### The band gaps of crystals that contain oxygen from calculation

I ran PBE0 calculations in Quantum ESPRESSO for 10 crystals that contain oxygen, and the table gives their band gaps. I took the structures from an earlier relaxation with r2SCAN. The mean atomic mass is fixed by the formula of each crystal, so it is not an output of the calculations.

```
crystal           structure  band gap (eV)  mean atomic mass (u)
TiSi2O6                  C2          6.926                  22.2
CaO2                 I4/mmm          5.790                  24.0
TiO2                  Fd-3m          5.701                  26.6
LaScAl2O6             P-3m1          5.808                  33.4
SrO2                 I4/mmm          5.449                  39.9
LaTiNO2          I2_12_12_1          3.020                  46.6
BaTiO3                 P4mm          4.077                  46.6
BaTiO3                  R3m          4.559                  46.6
BaTiO3     cubic perovskite          3.969                  46.6
Ba2HfTiO6              P4mm          4.678                  59.7
```

Where the mean atomic mass is higher, the band gap is mostly smaller. The tendency does not hold for Ba2HfTiO6 and LaTiNO2. With 59.7 u against 46.6 u, Ba2HfTiO6 has the higher mean atomic mass, but its band gap, 4.678 eV, is larger than that of LaTiNO2, 3.020 eV. The band gap is largest for TiSi2O6 (6.926 eV) and smallest for LaTiNO2 (3.020 eV).